**Computed gap between filled and empty levels and maximum shift of a host atom of point defects in crystals that contain germanium**

The table holds calculated gap between filled and empty levels and maximum shift of a host atom. It covers 15 point defects in crystals that contain germanium. The method is PBEsol, and the program is VASP.

| crystal | crystal structure | defect | gap between filled and empty levels (eV) | max. shift of a host atom (Å) |
|---|---|---|---|---|
| Si3Ge3N8 | P-6 | Ge-on-Si antisite, cell of 28 atoms | 3.2 | 0.086 |
| Si5Ge2 | R3m | Si vacancy (site 6 of 10), cell of 41 atoms | 0.0 | 0.681 |
| GeO2 | P3_221 | O interstitial, cell of 28 atoms | 2.4 | 0.543 |
| Ge3N4 | P6_3/m | H interstitial, cell of 29 atoms | 0.0 | 0.296 |
| Ru4Si3Ge | R3 | Ru-on-Ge antisite, cell of 32 atoms | 0.0 | 0.225 |
| SiGeSnN4 | Cc | Li interstitial, cell of 29 atoms | 0.0 | 0.208 |
| SiGe5 | Cm | Si-on-Ge antisite (site 3 of 5), +1.5% biaxial strain in the (11-20) plane, cell of 24 atoms | 0.0 | 0.045 |
| Mg2Ge | antifluorite | Li interstitial, cell of 25 atoms | 0.0 | 0.081 |
| Si2GeSn3N8 | Pm | N vacancy (site 8 of 8), cell of 27 atoms | 0.0 | 0.267 |
| Si9Ge | R3m | Ge-on-Si antisite (site 7 of 9), cell of 40 atoms | 0.4 | 0.038 |
| Si2GeSnO8 | Cmmm | O vacancy (next to 1 Ge, 1 Si and 1 Sn), cell of 23 atoms | 2.2 | 0.359 |
| In2SiGeO7 | Cm | Li interstitial, cell of 34 atoms | 0.0 | 0.313 |
| Si3GeO8 | Cmmm | O vacancy (site 2 of 3), cell of 23 atoms | 3.0 | 0.411 |
| SiGe2Sn | P3m1 | Ge-on-Sn antisite (site 2 of 3), cell of 36 atoms | 0.0 | 0.162 |
| SiGe | zinc blende | H interstitial, cell of 33 atoms | 0.0 | 0.517 |

The maximum shift of a host atom ranges from 0.038 Å for the Ge-on-Si antisite in Si9Ge to 0.681 Å for the Si vacancy in Si5Ge2. In this table, gap between filled and empty levels and maximum shift of a host atom show no clear relation.